A comparison of band gap, electron affinity and ionisation energy in films that contain aluminium

The table gives calculated values of the band gap, electron affinity and ionisation energy for 7 films that contain aluminium. The calculations were done in SIESTA 5.4.2 with WC. The crystal structures used here had been relaxed beforehand with a different method, PBEsol.

```
crystal            crystal structure    film  band gap (eV)  electron affinity (eV)  ionisation energy (eV)
AlAs(110)                zinc blende  10.0 Å           0.72                     4.6                    5.27
AlCuO2(11-20)               P6_3/mmc   5.7 Å           1.66                     3.4                    5.02
Al5As3P2(100)                  I-4m2   5.9 Å           0.20                     5.1                    5.27
ScAlN2(11-20)                   R-3m   9.1 Å           0.82                     2.8                    3.59
Ga3AlAs4(11-20)                 P3m1  10.0 Å           1.31                     3.8                    5.16
Al2O3(0001)                     R-3c   8.7 Å           5.03                     1.8                    6.79
Al4GaAs2P3(11-20)                R3m   5.9 Å           0.27                     5.1                    5.33
```

The largest band gap is found for Al2O3(0001) and the smallest for Al5As3P2(100), with values of 5.03 eV and 0.20 eV. The band gap and the electron affinity tend to move in opposite directions, so a larger band gap usually comes with a smaller electron affinity. AlCuO2(11-20) and ScAlN2(11-20) go against this tendency. AlCuO2(11-20) has the larger band gap of the two (1.66 eV against 0.82 eV), but its electron affinity (3.4 eV) is larger than that of ScAlN2(11-20) (2.8 eV). The mean band gap is 0.62 eV for the 4 crystals that contain arsenic and 2.50 eV for the others.